**Calculated maximum atomic spin moments for a set of crystals of three elements**

The table below lists the maximum atomic spin moments of 8 crystals of three elements, calculated with PBEsol in FLEUR. The mean atomic mass column needs no calculation, since it is fixed by the formula of each crystal.

```
crystal          structure  mean atomic mass (u)  max. spin moment of an atom (μB)
TaCoW2               F-43m                 151.9                             1.233
MnCoBi                Pnma                 107.6                             3.377
Fe4CoNi                 Pm                  56.8                             2.551
Fe2SiGe               P2_1                  53.1                             0.970
PrMg2Al2            P4/nmm                  48.7                             2.160
Co2NiB                Pnma                  46.8                             1.167
MnFeB               P4/mbm                  40.5                             1.156
CaRuO3    cubic perovskite                  37.8                             0.946
```

The maximum atomic spin moment ranges from 0.946 μB for CaRuO3 to 3.377 μB for MnCoBi. Sorting the table by mean atomic mass shows the maximum atomic spin moment mostly increasing along with it. Compare TaCoW2 and Fe4CoNi. The mean atomic mass of TaCoW2 (151.9 u) is higher than that of Fe4CoNi (56.8 u), but the maximum atomic spin moment of TaCoW2 (1.233 μB) is smaller than that of Fe4CoNi (2.551 μB).